## Calculated maximum shift of a host atom and defect formation energy for point defects in crystals that contain arsenic

The following data cover 12 point defects in crystals that contain arsenic. For each, the table gives the maximum shift of a host atom and defect formation energy, calculated with MACE-MPA-0 in MACE.

\begin{tabular}{lrrrr}
\hline
crystal & crystal structure & defect & max. shift of a host atom (Å) & defect formation energy (eV) \\
\hline
GaAs & I-4m2 & As interstitial, −3\% biaxial strain in the (001) plane, cell of 33 atoms & 1.004 & 3.05 \\
BAs & zinc blende & B-on-As antisite, cell of 32 atoms & 0.205 & 1.67 \\
In2AsN & P-4m2 & As interstitial, cell of 33 atoms & 1.021 & 1.13 \\
LaOs4As12 & Im-3 & Os-on-As antisite, cell of 34 atoms & 0.091 & 2.85 \\
CeNiAs & P6\_3/mmc & Ce vacancy, cell of 23 atoms & 0.151 & 3.37 \\
GaInAs2 & Pm & As interstitial, cell of 33 atoms & 1.336 & 1.77 \\
Al2AsP & R3m & Al vacancy (next to 1 As and 3 P), cell of 51 atoms & 0.383 & 3.59 \\
ThSc3As4 & Pm-3m & Sc-on-Th antisite, cell of 32 atoms & 0.098 & -0.64 \\
AlGa5As6 & R3 & As-on-Ga antisite (site 3 of 3), cell of 48 atoms & 0.062 & 1.49 \\
K2Be2AsP & P-6m2 & Be-on-As antisite, cell of 24 atoms & 0.032 & 4.33 \\
Al2SbAs & R3m & Sb-on-Al antisite (next to 1 As and 3 Sb), cell of 28 atoms & 0.237 & 1.40 \\
Al2GaAsP2 & Imm2 & O interstitial, cell of 31 atoms & 0.496 & -2.13 \\
\hline
\end{tabular}

Knowing the defect formation energy of a crystal here tells one little about its maximum shift of a host atom. Of the crystals listed, 4 contain gallium. Their mean maximum shift of a host atom is 0.725 Å, while that of the others is 0.277 Å.

The defects are treated as neutral, and the pure elements serve as the source and sink of the exchanged atoms.